Exercise: formation energy, mean nearest-neighbour distance and band gap for a set of crystals that contain indium

The table below lists the formation energy, mean nearest-neighbour distance and band gap of 16 crystals that contain indium, all calculated with LAK in VASP 6.6.1.

| crystal | structure | formation energy (eV/atom) | mean nearest-neighbour distance (Å) | band gap (eV) |
|---|---|---|---|---|
| GaInN2 | P4/mmm | 0.068 | 2.25 | 0.000 |
| InAu6Sn | P4/mmm | 0.004 | 3.05 | 0.000 |
| In4As3N | P-43m | -0.244 | 2.44 | 0.000 |
| In4P3N | P-43m | -0.295 | 2.39 | 0.276 |
| Al2In2Sb3As | Amm2 | -0.301 | 2.68 | 0.355 |
| Li3In2 | R-3m | -0.340 | 2.86 | 0.000 |
| In2AsP | Cm | -0.450 | 2.62 | 0.781 |
| GaIn3As2P2 | Pmm2 | -0.455 | 2.54 | 0.802 |
| InP | zinc blende | -0.472 | 2.59 | 1.345 |
| InAlN2 | R-3m | -0.485 | 2.17 | 2.374 |
| AlIn3As2P2 | Pmm2 | -0.493 | 2.53 | 1.241 |
| LiInSe2 | R-3m | -0.948 | 2.81 | 1.560 |
| Sc2Al2InN5 | R-3m | -1.236 | 2.18 | 2.012 |
| InCoF4 | P-43m | -2.289 | 1.96 | 0.000 |
| ScInO3 | R3m | -2.872 | 2.11 | 2.867 |
| Al2InF9 | P-3m1 | -3.595 | 1.82 | 6.399 |

The band gap and the formation energy broadly move in opposite directions: the crystals with a larger band gap are, for the most part, those with a lower formation energy. Compare GaIn3As2P2 with InCoF4. The band gap of GaIn3As2P2 is larger (0.802 eV against 0.000 eV), while its formation energy is higher (-0.455 eV/atom against -2.289 eV/atom). Taking the 5 crystals that contain aluminium on their own, we find a mean band gap of 2.476 eV. For the remainder the mean is 0.694 eV.